**Crystals of two elements: Debye temperature, longitudinal speed of sound and density of states near the Fermi level**

Listed here are 12 crystals of two elements with their Debye temperature, longitudinal speed of sound and density of states near the Fermi level, each obtained from a PBE+D3 calculation in CP2K.

```
crystal    structure  elastic Debye temperature (K)  longitudinal speed of sound (km/s)  DOS within 0.2 eV of the Fermi level (states/eV per atom)
LaHg       CsCl type                            156                               2.934                                                      1.367
SrCd       CsCl type                            175                               2.921                                                      0.707
BaHg       CsCl type                            137                               2.401                                                      0.702
BaLi2         P6/mmm                            164                               2.848                                                      0.697
SrHg       CsCl type                            157                               2.620                                                      0.631
LaPb3     Cu3Au type                            150                               2.710                                                      0.625
SrTl       CsCl type                            145                               2.442                                                      0.575
BaSb2         P6/mmm                            133                               2.821                                                      0.567
LaIn3     Cu3Au type                            223                               3.542                                                      0.510
InTe       NiAs type                            202                               3.384                                                      0.345
SiPb3           P3m1                            119                               2.381                                                      0.341
GaBi     zinc blende                            180                               3.135                                                      0.107
```

At 3.542 km/s, the longitudinal speed of sound of LaIn3 is the highest in the set, while SiPb3 comes lowest with 2.381 km/s. In general, the longitudinal speed of sound is higher where the Debye temperature is higher, with some exceptions. Against this trend, BaLi2 has a higher Debye temperature than LaHg (164 K and 156 K), but its longitudinal speed of sound of 2.848 km/s is lower than the 2.934 km/s of LaHg.